### Table of elastic constant C13 and Debye temperature, crystals that contain zinc

This table holds calculated elastic constant C13 and Debye temperature for 13 crystals that contain zinc. The calculations used Stillinger-Weber as implemented in LAMMPS 22 Jul 2025.

```
crystal              C13 (GPa)  elastic Debye temperature (K)
Zn4HgTe5 (R3m)            34.4                         187.77
Zn5CdTe5S (P3m1)          39.6                         221.69
Zn4TeSeS2 (P-4m2)         70.3                         317.51
ZnHgTeS (P-4m2)           56.0                         206.50
HgZnTe2 (P-4m2)           37.1                         164.31
Zn3Hg3Te5S (P3m1)         36.7                         165.82
Zn5TeS4 (R3m)             72.3                         336.14
Zn4SeS3 (P3m1)            63.2                         310.46
ZnHgS2 (R3m)              63.9                         255.11
Zn4HgSe2S3 (R3m)          58.2                         271.05
ZnHg4Te4Se (I-4)          37.4                         153.02
Zn4Hg2Te3Se3 (P3m1)       41.3                         204.30
Zn2Cd2HgS5 (R3m)          50.3                         304.51
```

Where the Debye temperature is higher, the elastic constant C13 is usually higher too. One case against the trend: for Zn4HgTe5 the Debye temperature is 187.77 K and the elastic constant C13 is 34.4 GPa, for ZnHg4Te4Se the Debye temperature is 153.02 K and the elastic constant C13 is 37.4 GPa. The higher Debye temperature here comes with the lower elastic constant C13.

Mean elastic constant C13: 56.7 GPa for the 9 crystals that contain sulfur, 37.5 GPa for the rest. Range of the elastic constant C13: from 34.4 GPa for Zn4HgTe5 to 72.3 GPa for Zn5TeS4.